# Maximum gap near the Fermi level and substitution energy for a set of point defects in crystals that contain selenium

Listed here are 11 point defects in crystals that contain selenium together with their maximum gap near the Fermi level and substitution energy. The calculations used PBE as implemented in SIESTA.

| crystal | crystal structure | defect | max. gap near the Fermi level (eV) | substitution energy (eV) |
|---|---|---|---|---|
| ZnCd3Se4 | P-43m | Au-doped, cell of 32 atoms | 0.4 | 2.59 |
| Pb4SeS3 | R-3m | As-doped, cell of 32 atoms | 0.3 | 1.82 |
| HfPtSe2S2 | Imm2 | Ta-doped, cell of 24 atoms | 0.2 | 1.61 |
| Pb2SeS | R-3m | As-doped, cell of 28 atoms | 0.4 | 1.58 |
| GeSe2 | I-42d | P-doped, cell of 24 atoms | 1.1 | 1.42 |
| AlAgSe2 | I2_12_12_1 | Pb-doped, −1.5% biaxial strain in the (100) plane, cell of 32 atoms | 1.0 | 1.34 |
| Zn4SeS3 | Amm2 | Cl-doped, cell of 32 atoms | 1.9 | 1.14 |
| Zn3Se2S | P3m1 | Cl-doped, cell of 24 atoms | 1.4 | 1.07 |
| Mg2SeS | P3m1 | Cl-doped, cell of 32 atoms | 2.6 | 1.02 |
| Zn3CdSeS3 | P3m1 | Al-doped, +3% biaxial strain in the (0001) plane, cell of 32 atoms | 1.3 | 0.68 |
| Zn6SeS5 | P3m1 | Cd-doped, cell of 36 atoms | 1.7 | 0.44 |

The largest maximum gap near the Fermi level in the table belongs to Cl-doped Mg2SeS, at 2.6 eV, and the smallest to Ta-doped HfPtSe2S2, at 0.2 eV. As a rule, the entries with a higher substitution energy are those with a smaller maximum gap near the Fermi level. Cl-doped Zn4SeS3 and Al-doped Zn3CdSeS3 go against this: Cl-doped Zn4SeS3 has the higher substitution energy of the two (1.14 eV against 0.68 eV), yet its maximum gap near the Fermi level is larger, 1.9 eV against 1.3 eV. Defect energies here are for neutral defects, with atoms exchanged with the pure elements.